The table below lists the volume per atom and density I have calculated so far for 8 crystals that contain niobium, using PBE in the unnamed plane-wave code.

```
crystal,structure,volume per atom (Å³),density (g/cm³)
TiNbTe3,P-31m,25.34,6.86
Nb2PdSe4,P-3m1,21.90,6.59
NbAl2,P4/mmm,21.39,3.80
NaNb2O5,P6/mmm,18.76,3.19
LaNbO,P4mm,17.40,7.88
Nb3P,I4/mmm,16.51,7.79
NbAl2F3,P-6m2,15.54,3.63
NbAl2F3,I4/mmm,14.84,3.80
```

Among these results, NbAl2F3 (I4/mmm) has the smallest volume per atom (14.84 Å³) and TiNbTe3 the largest volume per atom (25.34 Å³). In this table, the density and the volume per atom show no clear connection. To obtain the density in g/cm³, I take the mean atomic mass in u, divide it by the volume per atom in Å³ and multiply the result by 1.6605.